# Calculated volume per atom and band gap for crystals that contain oxygen

Below are the volume per atom and band gap of 8 crystals that contain oxygen. We calculated them with LDA, using VASP.

```
crystal             volume per atom (Å³)  band gap (eV)
Ba2LaNbO6 (Fm-3m)                 15.821           3.06
Ba2NbBiO6 (Fm-3m)                 15.437           2.04
Cs2TaNbO6 (P4/mmm)                13.494           1.30
La2AlBiO6 (Fm-3m)                 13.313           0.72
Ba2TiMnO6 (P4/mmm)                11.913           0.00
Ti2WMoO8 (Cm)                     11.810           0.00
MoSnO4 (Cmmm)                     11.582           0.00
TaNb2WO8 (Cmm2)                   11.490           0.00
```

On the whole, a crystal with a larger volume per atom also has a larger band gap. This is a tendency, not a law. Split the table in two. The 4 crystals that contain niobium have a mean band gap of 1.60 eV. The others have a mean of 0.18 eV.

Band gaps from LDA are usually smaller than measured ones. Calculations like these do not tell us whether every crystal here can be made. Some exist only on paper.